### Calculated values: Fermi velocities of crystals of two elements

This table covers 11 crystals of two elements. Their Fermi velocities were obtained from calculations with PBEsol in FLEUR MaX-R8.1. The calculations start from structures that had already been relaxed with PBE. The mean atomic mass is given by the composition alone and requires no calculation of the crystal.

| crystal | mean Fermi velocity (×10⁵ m/s) | mean atomic mass (u) |
|---|---|---|
| FeB (Cmcm) | 2.824 | 33.33 |
| CoB (Cmcm) | 3.202 | 34.87 |
| Fe2Ni (I4/mmm) | 3.540 | 56.79 |
| TiGe (rock salt) | 3.489 | 60.25 |
| TiGe2 (P6/mmm) | 5.379 | 64.38 |
| Ni3Sn (Cu3Au type) | 1.627 | 73.70 |
| NdO (rock salt) | 0.769 | 80.12 |
| CrTe (NiAs type) | 2.887 | 89.80 |
| AlIr (CsCl type) | 4.419 | 109.60 |
| NiPt (P4/mmm) | 3.095 | 126.89 |
| CuAu3 (Cu3Au type) | 8.847 | 163.61 |

The Fermi velocity ranges from 0.769 ×10⁵ m/s for NdO to 8.847 ×10⁵ m/s for CuAu3. No consistent trend connects the mean atomic mass with the Fermi velocity in this table.